Overview of films that contain gallium with calculated ionisation energy, minimum direct gap and electron affinity

The values in this table come from PBE0@PBE calculations in GPAW 26.7.0 and cover the ionisation energy, minimum direct gap and electron affinity of 14 films that contain gallium. The crystal structures come from a prior relaxation with PBEsol.

```
crystal             crystal structure                    film  ionisation energy (eV)  minimum direct gap (eV)  electron affinity (eV)
AlGaB2N4(010)                      Cm                   7.1 Å                    6.54                    4.116                     2.4
GaAl3N4(11-20)                   P3m1                   7.8 Å                    6.93                    4.394                     2.5
LiGaS2(010)                    Pna2_1                   7.9 Å                    7.51                    4.789                     2.7
GaAlN2(11-20)                     R3m                   7.8 Å                    6.93                    3.915                     3.0
Ga3AlN4(11-20)                   P3m1                   7.9 Å                    7.01                    3.927                     3.1
AlGa2AsP2(010)                     Cm                   3.9 Å                    6.42                    3.475                     3.1
AlGaInSb2P(110)                C222_1                   5.7 Å                    5.11                    2.026                     3.3
GaAlAs2(010)                   Pmc2_1                  20.8 Å                    5.81                    2.498                     3.3
Ga3SbAs2(100)                    Imm2                   8.3 Å                    5.49                    2.316                     3.4
Al3GaO6(11-20)                    R-3                   9.7 Å                    9.11                    5.694                     3.4
AlGaIn2As3P(010)                   Cm                   8.2 Å                    5.86                    2.614                     3.4
Ga2Se3(010)                        Cc                  11.7 Å                    6.33                    2.993                     3.4
Al2GaN3(110)                        –  9 Å, Ga at the surface                    5.78                    2.195                     3.6
Al2GaIn3As3P3(010)                 Cm                   6.1 Å                    5.93                    1.964                     4.2
```

The ionisation energy ranges from 5.11 eV for AlGaInSb2P(110) to 9.11 eV for Al3GaO6(11-20). The table shows a tendency for the ionisation energy to increase along with the minimum direct gap. Ga3SbAs2(100) departs from this tendency: its minimum direct gap is larger than that of Al2GaIn3As3P3(010) (2.316 eV against 1.964 eV), yet its ionisation energy is lower (5.49 eV against 5.93 eV).